## Films that contain bismuth: work function and density of states near the Fermi level

Calculated with PBE in VASP, the work function and density of states near the Fermi level of 13 films that contain bismuth are summarized in the following table.

```
crystal            crystal structure                     film  work function (eV)  DOS within 0.2 eV of the Fermi level (states/eV per atom)
PdPtBiSb(11-20)                 P3m1                    6.4 Å                 4.5                                                        0.5
Pd2BiSb(11-20)                 P-6m2                    8.4 Å                 4.5                                                        0.5
AlNiPdBi(100)                 Pmn2_1                    8.3 Å                 4.3                                                        0.5
InAu2BiSb2(11-20)                R3m                    7.0 Å                 4.3                                                        0.4
In2BiAs(100)                       –  10 Å, As at the surface                 4.2                                                        0.3
AlInBi2(11-20)                  R-3m                    8.5 Å                 4.2                                                        0.6
In2Au3Bi(010)                   C2/m                    8.1 Å                 4.1                                                        0.4
AlCo2Bi(001)                    P2_1                   15.0 Å                 4.0                                                        1.4
HfPtBi(110)                     I4mm                    7.2 Å                 3.9                                                        0.7
AlWBi(100)                      I4mm                    8.8 Å                 3.9                                                        0.6
YBi(001)                   rock salt                    9.5 Å                 3.8                                                        0.1
SrLaBi(100)                   I4/mmm                    7.3 Å                 2.8                                                        1.2
La2BiO2(100)                  I4/mmm                    8.2 Å                 2.8                                                        0.3
```

The density of states near the Fermi level ranges from 0.1 states/eV per atom for YBi(001) to 1.4 states/eV per atom for AlCo2Bi(001). Comparing the work function with the density of states near the Fermi level across the table reveals no clear trend.